**Table of band gap and mean nearest-neighbour distance for crystals of space group P4/mmm that contain oxygen**

This table covers 9 crystals of space group P4/mmm that contain oxygen. Its columns give the band gap and mean nearest-neighbour distance. The numbers come from LDA calculations run in Quantum ESPRESSO. The column with the mean atomic mass needs no calculation. You can get it from the formula alone.

```
crystal,mean atomic mass (u),band gap (eV),mean nearest-neighbour distance (Å)
AlPb2BiO6,74.6,0.00,2.08
Ba4CaSn5O15,56.9,1.10,2.19
SrZrTeO2,67.7,1.51,2.43
BaZrAl2O6,37.9,1.73,1.98
SrZrAl2O6,32.9,1.76,1.96
CaZrAl2O6,28.1,1.79,1.95
MgO,20.2,1.85,1.96
MgZrAl2O6,26.5,1.99,1.94
La2ScAlO6,44.6,2.85,2.05
```

Now compare the mean nearest-neighbour distance with the mean atomic mass. Crystals with a larger mean nearest-neighbour distance mostly have a higher mean atomic mass as well. This is a tendency, not a strict rule. Be careful with this trend. For MgO, the mean nearest-neighbour distance is 1.96 Å and the mean atomic mass is 20.2 u. For CaZrAl2O6, the mean nearest-neighbour distance is 1.95 Å and the mean atomic mass is 28.1 u. Here the larger mean nearest-neighbour distance comes with a mean atomic mass that is lower. Let us start with the mean nearest-neighbour distance. SrZrTeO2 has the largest mean nearest-neighbour distance in the table, at 2.43 Å. MgZrAl2O6 has the smallest, at 1.94 Å. In MgZrAl2O6 1.94 Å, CaZrAl2O6 1.95 Å, SrZrAl2O6 1.96 Å, BaZrAl2O6 1.98 Å, the other elements stay the same. Only one element moves down a group. The mean nearest-neighbour distance goes up at every step of this series. A measured band gap is usually larger than one calculated with LDA.